### Maximum zone-centre phonon frequency without LO shift, mean nearest-neighbour distance, formation energy and density in crystals of space group Pmm2

The table lists the calculated maximum zone-centre phonon frequency without LO shift, mean nearest-neighbour distance, formation energy and density of 18 crystals of space group Pmm2, obtained with PBE+D3(BJ) in the unnamed plane-wave code.

| crystal | max. phonon at Γ, no LO shift (cm⁻¹) | mean nearest-neighbour distance (Å) | formation energy (eV/atom) | density (g/cm³) |
|---|---|---|---|---|
| AlB3SbN3 | 1447 | 1.59 | 0.040 | 3.7 |
| SrPbPI | 273 | 2.88 | -0.687 | 4.4 |
| GaB3AsN3 | 1298 | 1.56 | -0.153 | 3.7 |
| ReW2MoS8 | 432 | 2.40 | -0.838 | 7.3 |
| SrHgPBr | 330 | 2.76 | -0.937 | 5.7 |
| AlB3PN3 | 1282 | 1.55 | -0.523 | 2.5 |
| WMo3S8 | 467 | 2.40 | -1.003 | 5.8 |
| NbW2MoS8 | 441 | 2.41 | -1.024 | 6.4 |
| Ti2BrN2Cl | 647 | 2.17 | -1.561 | 3.8 |
| GaB3P2N2 | 1440 | 1.61 | -0.041 | 3.1 |
| AlB3AsN3 | 1327 | 1.56 | -0.334 | 3.1 |
| SrPbAsBr | 180 | 2.87 | -0.824 | 4.4 |
| B4PN3 | 1534 | 1.51 | -0.489 | 2.3 |
| Nb2WMoS8 | 421 | 2.42 | -1.073 | 5.5 |
| ZnPbTeSe | 205 | 2.71 | -0.287 | 6.8 |
| ZnHgTeSe | 168 | 2.72 | -0.121 | 7.7 |
| ZnBeTeSe | 416 | 2.46 | -0.297 | 5.2 |
| SrPbAsI | 178 | 2.94 | -0.697 | 4.6 |

In most cases the density is lower where the maximum zone-centre phonon frequency without LO shift is higher. The tendency does not hold for ReW2MoS8 and SrPbAsI: the maximum zone-centre phonon frequency without LO shift of ReW2MoS8 is higher (432 cm⁻¹ against 178 cm⁻¹), while its density is higher (7.3 g/cm³ against 4.6 g/cm³). The density averages 3.2 g/cm³ among the 7 crystals that contain nitrogen and 5.8 g/cm³ among the rest.